### Computed effective electron mass and band gap of crystals that contain chlorine

We calculated the effective electron mass and band gap of 9 crystals that contain chlorine with LDA, using FLEUR, and the results are collected in the table. Before these calculations, the structures had been relaxed with a different method, PBE+D3(BJ). The mean atomic mass comes straight from the formula and is not an outcome of the calculations.

```
crystal	structure	mean atomic mass (u)	electron mass (mₑ)	band gap (eV)
Ag4I2BrCl	I4mm	100	0.177	0.795
Au2BrCl	I-4m2	127	0.181	1.460
NaInCl4	P3m1	47	0.240	0.350
Bi2S2BrCl	Pmn2_1	100	0.400	1.695
InAgCl4	C2/m	61	0.426	1.552
CuSbCl4	C2/m	55	0.644	0.557
ZrNCl	R-3m	47	0.884	1.703
CaCl2	R-3m	37	0.891	4.900
HfNCl	R-3m	76	0.972	2.071
```

The effective electron mass and the band gap tend to move together. A larger effective electron mass usually comes with a larger band gap, but not in every case. One exception is NaInCl4 compared with Ag4I2BrCl. Although the effective electron mass of NaInCl4 is larger, at 0.240 mₑ against 0.177 mₑ, its band gap of 0.350 eV is smaller than the 0.795 eV of Ag4I2BrCl. A second exception concerns CuSbCl4 and Au2BrCl. CuSbCl4 has the larger effective electron mass, 0.644 mₑ against 0.181 mₑ, yet its band gap is smaller than that of Au2BrCl, 0.557 eV against 1.460 eV.